**Computed minimum direct gap, volume per atom and effective hole mass for crystals that contain titanium**

We calculated the minimum direct gap, volume per atom and effective hole mass of 9 crystals that contain titanium using PBE+U as implemented in SIESTA. The table below collects the values.

```
crystal     structure  minimum direct gap (eV)  volume per atom (Å³)  hole mass (mₑ)
Li8TiO6           R-3                     3.80                  8.68           1.216
TiSiO4           Cmmm                     1.40                  9.52           1.652
MgTiO3            R3c                     3.60                 10.68           1.800
BaTi2SnO6       Fm-3m                     2.11                 12.94           0.877
HfTi2Pb3O9       Cmm2                     2.79                 13.59           0.534
Ti2SnPb3O9       Cmm2                     2.13                 13.74           0.616
ZrTi2Pb3O9       Cmm2                     2.83                 13.77           0.548
ZrTiPb2O6        Amm2                     2.33                 14.00           0.576
Zr2TiPb3O9       Amm2                     2.72                 14.30           0.579
```

No crystal in the table exceeded the volume per atom of Zr2TiPb3O9, which came to 14.30 Å³, and none fell below the 8.68 Å³ of Li8TiO6. Where the effective hole mass was larger, the volume per atom was usually smaller. The tendency did not hold for Zr2TiPb3O9 and HfTi2Pb3O9. Although Zr2TiPb3O9 had the larger effective hole mass, 0.579 mₑ against 0.534 mₑ, its volume per atom was larger (14.30 Å³ against 13.59 Å³).

Not all of these crystals were necessarily makeable, and calculations like these could not tell. Some existed only on paper.